The table below lists the elastic constant C11, basal-plane phonon-limited electron mobility at 300 K and phonon-limited hole mobility at 300 K I have calculated so far for 9 crystals of space group P3m1 that contain selenium, using PBEsol in Quantum ESPRESSO. The mobility also draws on other calculations: HSE06 bands from VASP, and GGA electron–phonon couplings from Quantum ESPRESSO. Unlike the other columns, the mean atomic mass needs no calculation beyond the formula.

| crystal | C11 (GPa) | mean atomic mass (u) | basal-plane phonon-limited electron mobility at 300 K (cm²/(V s)) | hole mobility at 300 K (cm²/(V s)) |
|---|---|---|---|---|
| ZnBeSe2 | 118.85 | 58.08 | 114 | 124 |
| ZnBeTeSe | 110.80 | 70.24 | 781 | 216 |
| MgCdSeS | 76.91 | 61.94 | 280 | 17 |
| MgCdSe2 | 70.41 | 73.66 | 406 | 33 |
| MgZnSe2 | 82.38 | 61.91 | 481 | 34 |
| MgBeSe2 | 88.41 | 47.81 | 331 | 44 |
| Zn2SeS | 114.75 | 60.45 | 486 | 76 |
| MgZnSeS | 88.40 | 50.18 | 310 | 22 |
| ZnCdSeS | 91.22 | 72.21 | 515 | 49 |

I see a general tendency for a higher phonon-limited hole mobility at 300 K to go with a higher elastic constant C11. The trend does not hold for ZnBeTeSe and ZnBeSe2. Although the phonon-limited hole mobility at 300 K of ZnBeTeSe is higher (216 cm²/(V s) compared with 124 cm²/(V s)), its elastic constant C11 of 110.80 GPa is lower than the 118.85 GPa of ZnBeSe2. For the 5 entries that contain magnesium, I get a mean elastic constant C11 of 81.30 GPa. The other crystals give a mean of 108.91 GPa. Calculations of this kind do not show whether all of these crystals can be made, and some of them exist only on paper.